Here are 16 crystals that contain tin. We calculated their density and mean nearest-neighbour distance with PET-MAD-S 1.6, using UPET. One column doesn't come from the calculations: the mean atomic mass. You get that from the formula.

```
crystal     structure  density (g/cm³)  mean nearest-neighbour distance (Å)  mean atomic mass (u)
SnC3             Imm2            6.188                                 1.67                 38.69
Si3Ge2SnN8         Cc            4.554                                 1.77                 32.88
Ge2SnN4         I-42d            6.099                                 1.88                 45.71
SnO2            Fd-3m            2.937                                 1.91                 50.24
TiSnO4           Pnc2            5.741                                 1.91                 38.43
Si4Ge3SnC8        R3m            4.852                                 1.92                 34.06
La2CdSnO6      P2_1/c            7.074                                 2.15                 60.49
Si5Ge6Sn         P3m1            4.268                                 2.42                 57.91
IrSnSe         P2_1/c           10.607                                 2.53                129.97
SiSnPb             Cm            6.162                                 2.69                118.00
LiCdPdSn        F-43m            8.176                                 2.83                 86.12
Ge3Sn2Te5          Cm            6.048                                 2.89                109.33
MgSnPbSe3        P3m1            6.289                                 2.91                 97.85
La3Ag4Sn4        Immm            7.901                                 2.95                120.28
SnPb7Se4S4       Cmmm            7.479                                 3.02                125.83
InSn        NiAs type            6.716                                 3.08                116.76
```

Now compare the mean atomic mass with the mean nearest-neighbour distance. A higher mean atomic mass mostly comes with a larger mean nearest-neighbour distance. The trend isn't perfect. Compare IrSnSe with MgSnPbSe3. Mean atomic mass: 129.97 u and 97.85 u. Mean nearest-neighbour distance: 2.53 Å and 2.91 Å. So IrSnSe has the higher mean atomic mass, but its mean nearest-neighbour distance is smaller. We cannot tell from these calculations whether each crystal can actually be made. Some exist only on paper.